This table gives calculated values of band gaps for 10 crystals of space group R3m. The calculations were done with HSE06 in VASP 6.6.1. Before these calculations, the crystal structures were relaxed with a different method, PBEsol. Bear in mind that the mean atomic mass needs no calculation of this kind, since it comes straight from the formula.

| crystal | band gap (eV) | mean atomic mass (u) |
|---|---|---|
| BiSb6As | 0.000 | 126.8 |
| BaHfN2 | 2.727 | 86.0 |
| Al5BiSb4 | 1.590 | 83.1 |
| TiCdAs2 | 0.777 | 77.5 |
| MgZnSe2 | 2.812 | 61.9 |
| AsP | 0.000 | 52.9 |
| LiScSe2 | 2.616 | 52.5 |
| AlGa4P5 | 2.251 | 46.1 |
| NaAlBrN | 0.343 | 36.0 |
| ZnSiCS | 1.825 | 34.4 |

There is no clear link between the mean atomic mass and the band gap among these crystals. The 3 crystals that contain arsenic have a mean band gap of 0.259 eV, while the rest have a mean of 2.023 eV. Compare AsP with LiScSe2. Their mean atomic mass is almost identical, at 52.9 u and 52.5 u, yet the band gap is 0.000 eV for AsP and 2.616 eV for LiScSe2.